Crystals of space group R-3m, shear modulus and longitudinal speed of sound

For 16 crystals of space group R-3m I computed the shear modulus and longitudinal speed of sound using SevenNet-0 as implemented in SevenNet 0.13.0. The values are collected below.

```
crystal	shear modulus (GPa)	longitudinal speed of sound (km/s)
Sc6InN7	91.8	7.776
Zr2Ti2VN5	95.3	7.506
Sc3InN4	88.3	7.388
HfAlC2	110.3	6.526
CuScO2	42.9	6.479
ErVC2	84.5	5.993
ZnBeS2	36.8	5.728
Ni5Cu3	63.0	5.416
K2ZnS2O6	23.1	5.012
ZrPbN2	50.4	4.962
CoNi3Pd4	51.5	4.731
Zn2SeS	29.4	4.670
GaIn3H12	14.9	3.746
Eu2SeO	21.1	3.512
Pb7Se3S4	21.2	3.126
Pd3GePb2	13.3	3.045
```

Where the longitudinal speed of sound is higher, the shear modulus tends to be higher too, with some exceptions. An exception I find is CuScO2, whose longitudinal speed of sound (6.479 km/s) is higher than that of Ni5Cu3 (5.416 km/s) while its shear modulus (42.9 GPa) is lower than that of Ni5Cu3 (63.0 GPa).